The data set covers 10 crystals of space group Pbam that contain cadmium. For each of them the table gives the lattice parameter c, volume per atom and formation energy, calculated with PBE in VASP.

\begin{tabular}{lrrr}
\hline
crystal & c (Å) & volume per atom (Å³) & formation energy (eV/atom) \\
\hline
Cd2SnO4 & 3.248 & 13.31 & -1.320 \\
Cd2SiO4 & 2.948 & 11.26 & -1.626 \\
Sc5Mn2Cd4 & 3.296 & 20.65 & -0.123 \\
Dy5Cd4Ni2 & 3.581 & 23.16 & -0.400 \\
La2CdFe2 & 4.148 & 23.68 & -0.004 \\
Lu5Cd4Ni2 & 3.443 & 21.92 & -0.401 \\
Dy2CdCo2 & 3.909 & 19.81 & -0.210 \\
HfCd2O4 & 3.233 & 13.47 & -2.072 \\
Pr3Tm2Cd4Ni2 & 3.617 & 24.36 & -0.358 \\
Ho3Tm2Cd4Fe2 & 3.630 & 22.96 & -0.163 \\
\hline
\end{tabular}

- I find the largest lattice parameter c for La2CdFe2 (4.148 Å) and the smallest lattice parameter c for Cd2SiO4 (2.948 Å).
- As a rule, the lattice parameter c is larger where the formation energy is higher, though not in every case.
- This does not hold for Sc5Mn2Cd4 and Pr3Tm2Cd4Ni2: Sc5Mn2Cd4 has the higher formation energy of the two, -0.123 eV/atom against -0.358 eV/atom, and still the smaller lattice parameter c, 3.296 Å against 3.617 Å.

With PBE, calculated volumes are usually a bit too large, so the densities come out a bit too low.